For 7 films with (10-10) faces, density of states near the Fermi level, mean nearest-neighbour distance and surface energy were computed using PBE in the unnamed plane-wave code, and the results are collected below.

| crystal | crystal structure | film | DOS within 0.2 eV of the Fermi level (states/eV per atom) | mean nearest-neighbour distance (Å) | surface energy (J/m²) |
|---|---|---|---|---|---|
| Ni(10-10) | hcp | 4.3 Å | 2.063 | 2.4232 | 2.0 |
| NbMoAs2(10-10) | P-3m1 | 14.4 Å | 0.553 | 2.5386 | 1.3 |
| Ti2O(10-10) | CdI2 type | 15.5 Å | 0.939 | 2.1004 | 2.6 |
| Co3Mo(10-10) | P6_3/mmc | 8.8 Å | 0.918 | 2.4563 | 2.8 |
| ZrTi2C3(10-10) | P-3m1 | 8.2 Å | 0.631 | 2.0835 | 3.8 |
| NiPd5(10-10) | P-3m1 | 7.2 Å | 1.845 | 2.6282 | 1.6 |
| Mn3Ga2InNi6(10-10) | P-3m1 | 10.8 Å | 0.701 | 2.4526 | 1.7 |

At 2.6282 Å, the mean nearest-neighbour distance of NiPd5(10-10) is the largest in the set, while ZrTi2C3(10-10) sits at the bottom with 2.0835 Å. The mean nearest-neighbour distance mostly runs against the surface energy here, with some exceptions. Not every pair fits. Co3Mo(10-10) has 2.8 J/m² for the surface energy and Ni(10-10) has 2.0 J/m², but the mean nearest-neighbour distance of Co3Mo(10-10) (2.4563 Å) is larger than that of Ni(10-10) (2.4232 Å).